# Calculated transverse speed of sound, estimated Vickers hardness and volume per atom of crystals that contain arsenic

Calculated values (r2SCAN, the unnamed code) of the transverse speed of sound, estimated Vickers hardness and volume per atom are tabulated for 14 crystals that contain arsenic.

| crystal | structure | transverse speed of sound (km/s) | estimated Vickers hardness (GPa) | volume per atom (Å³) |
|---|---|---|---|---|
| InAs | zinc blende | 2.3 | 4.3 | 28.502 |
| In2SbAs | P-4m2 | 2.1 | 3.7 | 31.796 |
| Ga3AsN2 | I-4m2 | 3.4 | 10.5 | 14.554 |
| Al6SbAsP4 | C222 | 3.9 | 7.0 | 22.239 |
| Ga2In5As7 | R3m | 2.4 | 4.7 | 26.863 |
| AlInAsP | P3m1 | 3.0 | 5.7 | 24.236 |
| In2SbAs | Pmn2_1 | 2.1 | 3.7 | 31.750 |
| In3AsN2 | I-4m2 | 2.3 | 4.9 | 19.212 |
| GaIn6As7 | R3 | 2.4 | 4.7 | 27.587 |
| GaIn2AsP2 | Cm | 2.8 | 5.7 | 24.640 |
| AlIn2AsP2 | Cm | 2.9 | 5.6 | 24.651 |
| Al3AsN2 | I-4m2 | 4.4 | 11.1 | 13.663 |
| In2SbAs | Pmm2 | 2.1 | 3.8 | 31.758 |
| In2BAsP2 | Cm | 3.0 | 6.8 | 21.030 |

Crystals with a larger volume per atom mostly have a lower estimated Vickers hardness. An exception is AlInAsP: its volume per atom is larger than that of In3AsN2 (24.236 Å³ against 19.212 Å³), yet its estimated Vickers hardness is higher (5.7 GPa against 4.9 GPa). A mean volume per atom of 15.810 Å³ is found for the 3 crystals that contain nitrogen, against 26.823 Å³ for the rest. In the series Al3AsN2 13.663 Å³, Ga3AsN2 14.554 Å³, In3AsN2 19.212 Å³, one element is replaced by the next one down its group, and the volume per atom rises at each step. In2SbAs (P-4m2) has the largest volume per atom (31.796 Å³) and Al3AsN2 the smallest volume per atom (13.663 Å³).